## Calculated maximum gap near the Fermi level and maximum atomic spin moment of point defects in crystals that contain gallium

For 6 point defects in crystals that contain gallium we calculated the maximum gap near the Fermi level and maximum atomic spin moment with PBEsol0, using VASP. The results are collected in the table below. The geometries were taken from earlier relaxations performed with PBE.

```
crystal,crystal structure,defect,max. gap near the Fermi level (eV),max. spin moment of an atom (μB)
GaAl3N4,Pmc2_1,"Zn-doped, cell of 32 atoms",3.53,0.29
AlGaO3,Cm,"Ga vacancy (6-fold site), cell of 29 atoms",3.33,0.68
ScGaCu2O4,P-3m1,"Cu vacancy, cell of 31 atoms",1.78,0.24
GaIn2N3,P3m1,"In vacancy (site 3 of 4), cell of 35 atoms",1.36,0.54
La3Mg3Ga2Tl,P3,"Ga vacancy (next to 3 La and 6 Mg), cell of 26 atoms",0.98,0.14
GaB3P4,P-43m,"P vacancy, cell of 31 atoms",0.39,0.12
```

Broadly speaking, the maximum gap near the Fermi level follows the maximum atomic spin moment: where one is larger, the other is usually larger. The Ga vacancy in AlGaO3 and Zn-doped GaAl3N4 depart from this pattern: with 0.68 μB against 0.29 μB, the Ga vacancy in AlGaO3 has the larger maximum atomic spin moment, yet its maximum gap near the Fermi level of 3.33 eV is smaller than the 3.53 eV found for Zn-doped GaAl3N4. At 3.53 eV, the maximum gap near the Fermi level of Zn-doped GaAl3N4 is the largest in the set. The smallest value, 0.39 eV, belongs to the P vacancy in GaB3P4.